## Computed surface energy and mean nearest-neighbour distance for films that contain copper

The table holds 11 films that contain copper. It lists their surface energy and mean nearest-neighbour distance. MACE 0.3.16 was used to compute these with MACE-MPA-0.

```
crystal            crystal structure    film  surface energy (J/m²)  mean nearest-neighbour distance (Å)
CuBiTeO(100)                  P4/nmm   8.1 Å                   0.26                                2.355
In2NiCu2Au(11-20)               P3m1   4.4 Å                   0.67                                2.604
Cu2O(311)                      Pn-3m   7.6 Å                   0.93                                1.860
CaCu2Si2(100)                 I4/mmm   8.1 Å                   1.13                                2.498
MgAl2Cu(001)                    Cmcm   7.1 Å                   1.17                                2.521
Al3Ni2Cu(010)                   Cmmm  18.4 Å                   1.46                                2.484
AlCoCu(11-20)                   P3m1   5.3 Å                   1.49                                2.381
Zr2CuOs(110)                  P4/mmm   6.9 Å                   1.62                                2.765
CoNi2Cu3(110)                   Pmmm   6.2 Å                   1.63                                2.476
NiCu4(10-11)                    R-3m   8.6 Å                   1.66                                2.481
CoCu(10-10)                    P-3m1   8.7 Å                   1.78                                2.454
```

The largest mean nearest-neighbour distance belongs to Zr2CuOs(110), with 2.765 Å. The smallest belongs to Cu2O(311), with 1.860 Å. There is no clear trend of the mean nearest-neighbour distance with the surface energy in this table.